# Comparing density, lattice parameter c and formation energy across crystals of the NiAs type that contain tellurium

This table gives calculated density, lattice parameter c and formation energy for 6 crystals of the NiAs type that contain tellurium. All values come from r2SCAN calculations that we run in GPAW.

```
crystal,density (g/cm³),c (Å),formation energy (eV/atom)
PtTe,12.26,5.6322,-0.21
PbTe,7.89,7.9198,-0.46
PdTe,8.95,5.7420,-0.36
YTe,6.06,7.5323,-1.56
InTe,6.63,7.6301,-0.37
NiTe,8.52,5.2826,-0.16
```

The highest density we find is that of PtTe, 12.26 g/cm³, and the lowest density is that of YTe, 6.06 g/cm³. As a rule, the table shows a higher formation energy for crystals whose density is higher. PtTe does not follow this trend. Its density is higher than that of NiTe (12.26 g/cm³ against 8.52 g/cm³), but its formation energy is lower (-0.21 eV/atom against -0.16 eV/atom). We see a steady rise of the density along NiTe 8.52 g/cm³, PdTe 8.95 g/cm³, PtTe 12.26 g/cm³, where each step swaps one element for the next heavier member of its group.